Values of change in volume per atom, density of states near the Fermi level and distance to the site's neighbours for point defects in crystals that contain indium

Calculations with PBEsol, performed in VASP, provide the change in volume per atom, density of states near the Fermi level and distance to the site's neighbours of the 8 point defects in crystals that contain indium shown below.

```
crystal	crystal structure	defect	change in volume (%)	DOS within 0.4 eV of the Fermi level (states/eV per atom)	mean distance to neighbours (Å)
In2AsN	P3m1	5.56% Cd	-0.306	0.14	2.360
GaInAsN	P3m1	Sn-doped, cell of 32 atoms	0.621	0.14	2.696
In3As2N	P3m1	25% S	-0.256	0.22	2.620
In7Pt3	Im-3m	3.57% Hg	-0.088	0.26	2.826
InAu3	Pmmn	25% Sn	0.654	0.32	2.958
Mg10InAs	Amm2	3.33% Cd	-0.262	0.39	3.123
Al3In	I4/mmm	Sn-doped, cell of 32 atoms	2.004	0.44	3.072
La3InN	P4/mmm	25% Bi, −1.2% biaxial strain in the (001) plane	-0.125	0.56	3.564
```

Separating the 4 crystals that contain arsenic from the rest gives mean density of states near the Fermi level values of 0.22 states/eV per atom and 0.40 states/eV per atom respectively. Crystals with a higher density of states near the Fermi level generally have a larger distance to the site's neighbours as well. Compared with Sn-doped GaInAsN, In3As2N with 25% S has a higher density of states near the Fermi level (0.22 states/eV per atom versus 0.14 states/eV per atom) but a smaller distance to the site's neighbours (2.620 Å versus 2.696 Å), contrary to the general pattern.